Calculated substitution energy, distance to the site's neighbours and change in volume per atom of point defects in crystals that contain germanium

The table lists the substitution energy, distance to the site's neighbours and change in volume per atom of 7 point defects in crystals that contain germanium, calculated with PET-OMat-S in UPET 0.3.1.

\begin{tabular}{lrrrrr}
\hline
crystal & crystal structure & defect & substitution energy (eV) & mean distance to neighbours (Å) & change in volume (\%) \\
\hline
CdGeP2 & I-42d & Ni-doped, cell of 32 atoms & 1.09 & 2.20 & -1.3 \\
Si7Ge & Cm & Ga-doped, cell of 32 atoms & 0.43 & 2.39 & 0.4 \\
GeTe & R3m & Ag-doped, cell of 32 atoms & 0.08 & 3.08 & -0.4 \\
ThGeO4 & I4\_1/amd & Ta-doped, cell of 36 atoms & 5.46 & 2.20 & -3.9 \\
SiGeO4 & C222\_1 & Al-doped, cell of 24 atoms & -1.31 & 1.75 & 2.9 \\
Si2Ge3Sn & C222 & Al-doped, cell of 24 atoms & -0.05 & 2.49 & 0.8 \\
Si9Ge7 & Pm & Al-doped, cell of 32 atoms & 0.43 & 2.45 & 0.9 \\
\hline
\end{tabular}

Of these, Al-doped SiGeO4 has the largest change in volume per atom (2.9 %) and Ta-doped ThGeO4 the smallest change in volume per atom (-3.9 %). Where the substitution energy is higher, the change in volume per atom tends to be smaller. The tendency does not hold for Al-doped Si9Ge7 against Ag-doped GeTe. With a substitution energy of 0.43 eV against 0.08 eV, Al-doped Si9Ge7 still has a change in volume per atom of 0.9 %, which is larger than the -0.4 % of Ag-doped GeTe. The 4 crystals that contain silicon have a mean change in volume per atom of 1.2 %, the others one of -1.9 %. Neutral defects only, with energies for exchange of atoms with the pure elements.